# Computed values: change in volume per atom and distance to the site's neighbours of nickel-doped crystals that contain boron

Each row is one of 6 nickel-doped crystals that contain boron. The change in volume per atom and distance to the site's neighbours come from calculations with PBEsol. The program was the unnamed code.

```
crystal  crystal structure                      defect  change in volume (%)  mean distance to neighbours (Å)
Fe2B                I4/mcm  Ni-doped, cell of 24 atoms                  0.08                            2.457
Co2B                I4/mcm  Ni-doped, cell of 24 atoms                  0.05                            2.436
Ru2B3             P6_3/mmc  Ni-doped, cell of 40 atoms                 -0.60                            2.122
CoB                   Pnma  Ni-doped, cell of 32 atoms                  0.30                            2.119
LiSiBO4                I-4  Ni-doped, cell of 35 atoms                  4.76                            1.812
BN                wurtzite  Ni-doped, cell of 72 atoms                  2.00                            1.792
```

Compare the distance to the site's neighbours with the change in volume per atom. In most cases the crystal whose distance to the site's neighbours is larger has the smaller change in volume per atom. Ni-doped Fe2B is an exception. Its distance to the site's neighbours is larger than that of Ni-doped Ru2B3 (2.457 Å against 2.122 Å). Yet its change in volume per atom is larger: 0.08 % against -0.60 %. The largest change in volume per atom belongs to Ni-doped LiSiBO4, with 4.76 %. The smallest change in volume per atom belongs to Ni-doped Ru2B3, with -0.60 %.